These 14 crystals of three elements are listed with their formation energy and density, which we calculated with PBEsol in VASP 6.6.1.

\begin{tabular}{lrrr}
\hline
crystal & structure & formation energy (eV/atom) & density (g/cm³) \\
\hline
MgZrN2 & Ima2 & -0.98 & 3.453 \\
Sr4S3O & Pm-3m & -2.20 & 3.890 \\
Si8Ge7C & F-43m & 0.14 & 3.942 \\
Li3TlSe3 & Pm-3m & -0.70 & 4.587 \\
Al7CoCu4 & Cmm2 & -0.13 & 5.031 \\
AgAsO3 & R-3c & -0.63 & 5.319 \\
In3BAs4 & Amm2 & 0.07 & 5.620 \\
Zr3AlN & Pm-3m & -0.98 & 6.040 \\
Ge2SnTe3 & Immm & -0.14 & 6.498 \\
BaCd2Sb2 & Cmc2\_1 & -0.45 & 6.605 \\
SrHfO2 & R3m & -2.52 & 6.790 \\
HfCuSn & P-62m & -0.27 & 11.059 \\
Co5Ir3Mo8 & Fmm2 & -0.12 & 12.761 \\
Hf3MoN4 & P-6m2 & -1.48 & 13.052 \\
\hline
\end{tabular}

Si8Ge7C has the highest formation energy in the table, 0.14 eV/atom, while SrHfO2 has the lowest, -2.52 eV/atom. Plot formation energy against density for this set and you get a scatter without an obvious trend. Same density roughly, 3.890 g/cm³ for Sr4S3O and 3.942 g/cm³ for Si8Ge7C, but a clear gap in formation energy, -2.20 eV/atom against 0.14 eV/atom.